For 11 films with (0001) faces, the work function and density of states near the Fermi level were calculated in Quantum ESPRESSO with LDA, and the table collects the results. The structures had been relaxed beforehand with PBEsol.

```
crystal          crystal structure                     film  work function (eV)  DOS within 0.2 eV of the Fermi level (states/eV per atom)
PtRu2(0001)                      –  13 Å, Pt at the surface               5.827                                                        0.9
Rh(0001)                         –   9 Å, Rh at the surface               5.650                                                        2.0
PdRh(0001)                       –   9 Å, Pd at the surface               5.518                                                        1.6
PdRu2(0001)                      –  13 Å, Pd at the surface               5.416                                                        1.0
Ru(0001)                         –  13 Å, Ru at the surface               5.379                                                        1.0
Cu(0001)                         –  10 Å, Cu at the surface               5.191                                                        0.4
Pt2Sn3(0001)              P6_3/mmc                   19.5 Å               4.226                                                        0.4
NbVSi4(0001)                     –   8 Å, Nb at the surface               3.947                                                        0.8
Ba5Pb9Sb6(0001)                  –  14 Å, Sb at the surface               3.654                                                        0.6
Mg3Au(0001)                      –   8 Å, Mg at the surface               3.455                                                        0.4
BaPb3(0001)                      –  14 Å, Pb at the surface               3.429                                                        0.5
```

PtRu2(0001) had the largest work function, 5.827 eV, and BaPb3(0001) the smallest, 3.429 eV. Where the density of states near the Fermi level was higher, the work function was usually larger too. Ba5Pb9Sb6(0001) and Cu(0001) went against this. Ba5Pb9Sb6(0001) had the higher density of states near the Fermi level, 0.6 states/eV per atom against 0.4 states/eV per atom, but its work function, 3.654 eV, was smaller than the 5.191 eV of Cu(0001). For the crystals that contain ruthenium, 3 in all, the mean work function came to 5.541 eV. The others averaged 4.384 eV.